# Computed formation energies of crystals of space group P-3m1

We calculate the formation energies of 15 crystals of space group P-3m1 with rev-vdW-DF2 in VASP 6.6.1 and collect the values in the table below. Unlike the other columns, the mean atomic mass follows directly from the formula.

```
crystal    mean atomic mass (u)  formation energy (eV/atom)
ZrTaSe4                      98                     -1.0494
Zr2TiSe6                     78                     -1.2777
Sb4SeS                      100                     -0.1239
Sc4GeTe6S                    88                     -1.0972
Sn3Se4S2                     82                     -0.3889
PtSn3Se8                     99                     -0.3464
MgP2H8                        9                      0.4340
AlB2N3                       15                     -0.6070
In4Se3S                      91                     -0.5063
Co3Ni2Ru                     66                      0.1028
LiAuB2C2                     42                      0.0101
In4GeTe7                    119                     -0.2137
Mo4SeS                       82                      0.0687
HfTi3Se8                     79                     -1.1912
Al2Ge2Se5                    66                     -0.5432
```

Zr2TiSe6 shows the lowest formation energy, -1.2777 eV/atom, and MgP2H8 the highest, 0.4340 eV/atom. Across these crystals, the mean atomic mass does not follow the formation energy in any clear way.